Below are the maximum zone-centre phonon frequency without LO shift and band gap for 8 crystals that contain bismuth, calculated with r2SCAN+D4 as implemented in the unnamed code. Unlike the other columns, the mean atomic mass is simply worked out from the formula.

```
crystal,structure,mean atomic mass (u),"max. phonon at Γ, no LO shift (cm⁻¹)",band gap (eV)
SrBiIO2,Cmcm,91.10,539.82,3.321
Bi2SBr2O,P-4m2,104.30,358.61,1.541
Bi2SI2O,P-4m2,119.97,343.09,1.587
KBiO2,P4mm,70.02,340.50,1.317
BiSI,Pnma,122.65,295.09,2.162
BiSbSe3,R3m,113.53,198.02,0.437
AgBiAsI,R3m,129.67,183.32,0.327
AgBiSbI,R3m,141.38,157.87,0.287
```

The maximum zone-centre phonon frequency without LO shift spans from 157.87 cm⁻¹ for AgBiSbI up to 539.82 cm⁻¹ for SrBiIO2. As a rough rule in this table, the maximum zone-centre phonon frequency without LO shift is higher for crystals whose band gap is larger, although not every pair follows it. This does not hold for BiSI and Bi2SBr2O: the band gap of BiSI is larger (2.162 eV compared with 1.541 eV), but its maximum zone-centre phonon frequency without LO shift is lower, 295.09 cm⁻¹ against 358.61 cm⁻¹. The 4 crystals that contain oxygen have a mean maximum zone-centre phonon frequency without LO shift of 395.50 cm⁻¹, against 208.57 cm⁻¹ for the rest.